### Crystals with the rock-salt structure compared by mean nearest-neighbour distance and density

For 12 crystals with the rock-salt structure, the mean nearest-neighbour distance and density were calculated with LAK using VASP, and the results are collected below.

```
crystal  mean nearest-neighbour distance (Å)  density (g/cm³)
MgO                                    2.102              3.6
MgS                                    2.603              2.7
SrTe                                   3.393              4.6
MgSe                                   2.748              4.1
BaO                                    2.801              5.8
SrSe                                   3.162              4.4
LiBr                                   2.749              3.5
MgTe                                   3.003              4.7
CeN                                    2.552              7.7
GdN                                    2.512              9.0
PbO                                    2.658              9.9
PtSe                                   2.666             12.0
```

The mean nearest-neighbour distance ranges from 2.102 Å for MgO up to 3.393 Å for SrTe. Sorting the crystals by density does not bring any clear order into the mean nearest-neighbour distance.